For 7 crystals of space group C2/m that contain rhodium I computed lattice parameter c and mean nearest-neighbour distance at the r2SCAN level in VASP 6.6.1. The table gives the values.

| crystal | c (Å) | mean nearest-neighbour distance (Å) |
|---|---|---|
| Ca4RhIrO8 | 5.31 | 2.075 |
| Al6Cu2Rh | 6.56 | 2.491 |
| RhRu | 4.70 | 2.644 |
| Al4CuRh | 5.86 | 2.612 |
| Ca2PtRhO6 | 7.31 | 2.072 |
| RhRu2 | 6.36 | 2.634 |
| RhRu5 | 4.64 | 2.651 |

Crystals with a larger mean nearest-neighbour distance mostly have a smaller lattice parameter c. RhRu2 and Ca4RhIrO8 are an exception. RhRu2 has the larger mean nearest-neighbour distance (2.634 Å against 2.075 Å). Yet its lattice parameter c is larger, at 6.36 Å against 5.31 Å. Of all the crystals, Ca2PtRhO6 has the largest lattice parameter c, at 7.31 Å, and RhRu5 has the smallest, at 4.64 Å. RhRu2 and RhRu5 have nearly the same mean nearest-neighbour distance (2.634 Å and 2.651 Å), but clearly different lattice parameters c: 6.36 Å and 4.64 Å. The 3 crystals that contain ruthenium have a mean lattice parameter c of 5.23 Å. The others have a mean of 6.26 Å.